The table lists 11 point defects in crystals that contain bismuth. For each, it gives the outward shift of the neighbours and maximum shift of a host atom. All values were calculated with PET-OMat-S in UPET.

| crystal | crystal structure | defect | mean outward shift of neighbours (Å) | max. shift of a host atom (Å) |
|---|---|---|---|---|
| AlNi6Bi | P4/mmm | Al vacancy, cell of 31 atoms | -0.05 | 0.10 |
| PtBi2 | Pa-3 | Pt vacancy, cell of 23 atoms | -0.06 | 0.15 |
| LuBi2ClO4 | P4/mmm | Cl vacancy, cell of 31 atoms | 0.00 | 0.03 |
| AlWBi | I4mm | Bi-on-W antisite, cell of 27 atoms | 0.07 | 0.12 |
| BiSb3Te4Se2 | – | Sb-on-Te antisite (site 1 of 4), sheet, cell of 20 atoms | -0.10 | 0.16 |
| BiSbTe2Se | – | Sb-on-Se antisite (next to 2 Bi and 4 Sb), sheet, cell of 20 atoms | 0.03 | 0.11 |
| HfPdBi | I4mm | Bi-on-Pd antisite, cell of 27 atoms | 0.17 | 0.28 |
| BiVO4 | I4_1/a | Bi vacancy, cell of 23 atoms | 0.22 | 0.56 |
| TiPbBi2O6 | R3 | Bi vacancy (site 2 of 2), cell of 29 atoms | 0.27 | 0.49 |
| Zr4Co4BiSb3 | P-43m | Zr-on-Co antisite, cell of 24 atoms | 0.14 | 0.22 |
| Bi3SbTe6 | – | Bi-on-Te antisite (site 2 of 6), sheet, cell of 20 atoms | -0.07 | 0.08 |

A larger outward shift of the neighbours mostly goes with a larger maximum shift of a host atom. The link is not strict. The Cl vacancy in LuBi2ClO4 and the Sb-on-Te antisite in BiSb3Te4Se2 break this trend. The Cl vacancy in LuBi2ClO4 has the larger outward shift of the neighbours of the two, 0.00 Å against -0.10 Å. Yet its maximum shift of a host atom is smaller: 0.03 Å against 0.16 Å. The same kind of exception appears with the Sb-on-Se antisite in BiSbTe2Se and the Pt vacancy in PtBi2. The Sb-on-Se antisite in BiSbTe2Se has the larger outward shift of the neighbours of the two. It has 0.03 Å, and the Pt vacancy in PtBi2 has -0.06 Å. The maximum shift of a host atom of the Sb-on-Se antisite in BiSbTe2Se is nonetheless smaller. The Sb-on-Se antisite in BiSbTe2Se has 0.11 Å, and the Pt vacancy in PtBi2 has 0.15 Å. The Bi vacancy in BiVO4 has the largest maximum shift of a host atom in the table, at 0.56 Å. The Cl vacancy in LuBi2ClO4 has the smallest, at 0.03 Å.